# Density and lattice parameter a across crystals of space group P-3c1

We calculate the density and lattice parameter a of 12 crystals of space group P-3c1 with MACE-MPA-0, using MACE, and collect the results below. The mean atomic mass does not come from the calculations. It follows directly from the formula.

| crystal | density (g/cm³) | a (Å) | mean atomic mass (u) |
|---|---|---|---|
| LuF3 | 8.77 | 6.67 | 58.0 |
| Ta2Fe4O9 | 6.82 | 5.32 | 48.6 |
| Mg4Ta2Se9 | 5.46 | 6.73 | 78.0 |
| Mg4As2O9 | 4.25 | 5.06 | 26.1 |
| Mg4Ta2S9 | 4.07 | 6.36 | 49.8 |
| CaIn2Si2O8 | 3.78 | 5.42 | 34.9 |
| Sc2CdSi2O8 | 3.36 | 5.39 | 29.7 |
| CaGa2Si2O8 | 3.36 | 5.22 | 28.0 |
| BaSc2Si2O8 | 3.07 | 5.57 | 31.6 |
| MgSc2Si2O8 | 2.85 | 5.23 | 23.0 |
| CaSc2Si2O8 | 2.68 | 5.36 | 24.2 |
| CaAl2Si2O8 | 2.68 | 5.16 | 21.4 |

The lattice parameter a ranges from 5.06 Å for Mg4As2O9 up to 6.73 Å for Mg4Ta2Se9. A larger lattice parameter a usually goes with a higher mean atomic mass in this set.

One exception is Sc2CdSi2O8 compared with Ta2Fe4O9. Its lattice parameter a is larger (5.39 Å against 5.32 Å), while its mean atomic mass is lower (29.7 u against 48.6 u). Ta2Fe4O9 and CaSc2Si2O8 agree closely in lattice parameter a at 5.32 Å and 5.36 Å, but their mean atomic masses of 48.6 u and 24.2 u are clearly apart.